Below are 9 films with (100) faces with their electron affinity, ionisation energy and minimum direct gap, as calculated in GPAW with HSE06@PBE. We relaxed the structures with PBE first and then ran the calculations on them.

| crystal | crystal structure | film | electron affinity (eV) | ionisation energy (eV) | minimum direct gap (eV) |
|---|---|---|---|---|---|
| AlGaO3(100) | C2/m | 17.7 Å | 3.4 | 8.20 | 4.76 |
| Al4GaAs2P3(100) | Imm2 | 4.0 Å | 3.4 | 6.25 | 2.85 |
| YTaO4(100) | P2_1 | 15.5 Å | 3.1 | 7.95 | 4.89 |
| ZrO2(100) | P4_2/nmc | 16.3 Å | 1.4 | 6.86 | 5.48 |
| Al3AsP2(100) | Pmn2_1 | 5.9 Å | 4.9 | 5.92 | 1.26 |
| Al4GaP5(100) | I-4 | 17.4 Å | 4.4 | 6.01 | 1.80 |
| Zn2CdSeS2(100) | Imm2 | 8.0 Å | 3.8 | 6.58 | 2.80 |
| SiO2(100) | P4_32_12 | 10.2 Å | 4.4 | 8.48 | 4.09 |
| Ga2InAsP2(100) | Imm2 | 8.1 Å | 3.6 | 5.52 | 2.02 |

There is a rough trend that the minimum direct gap is larger where the ionisation energy is higher. The trend breaks for SiO2(100) and ZrO2(100). SiO2(100) has an ionisation energy of 8.48 eV and ZrO2(100) one of 6.86 eV, yet the minimum direct gap is 4.09 eV for SiO2(100) and 5.48 eV for ZrO2(100), so smaller for SiO2(100). The 4 crystals that contain oxygen have a mean ionisation energy of 7.87 eV, the others one of 6.06 eV.